Computed surface energy and minimum direct gap for films with (11-20) faces

I ran PBEsol calculations in GPAW 26.7.0 for 14 films with (11-20) faces, and the table below gives the surface energy and minimum direct gap that came out of them.

```
crystal           crystal structure    film  surface energy (J/m²)  minimum direct gap (eV)
HgCdTe2(11-20)                 P3m1  11.5 Å                    0.2                    0.991
Rb4PdPtC4(11-20)              P-3m1  10.7 Å                    0.3                    1.062
InCuSe2(11-20)                  R3m   8.2 Å                    0.3                    0.322
CdS(11-20)                 wurtzite   6.2 Å                    0.4                    2.016
LaAgF4(11-20)                  R-3m   6.2 Å                    0.5                    2.750
AlInBiP(11-20)                  R3m   8.6 Å                    0.5                    0.856
Ge2Sn3C(11-20)                 P3m1   4.1 Å                    0.5                    0.625
InP(11-20)                 wurtzite   4.1 Å                    0.5                    1.932
GeSn2C(11-20)                   R3m   3.9 Å                    0.6                    0.601
Ga3SbAsP(11-20)                P3m1   6.1 Å                    0.7                    0.305
GaAlAs2(11-20)                  R3m   6.0 Å                    0.8                    0.393
MgZnO2(11-20)                  P3m1   9.8 Å                    1.2                    2.074
AlN(11-20)                 wurtzite   9.3 Å                    2.4                    3.034
YScAlN3(11-20)                 P3m1   4.8 Å                    2.6                    0.632
```

The minimum direct gap ranges from 0.305 eV for Ga3SbAsP(11-20) up to 3.034 eV for AlN(11-20). As far as this table goes, the surface energy shows no clear dependence on the minimum direct gap.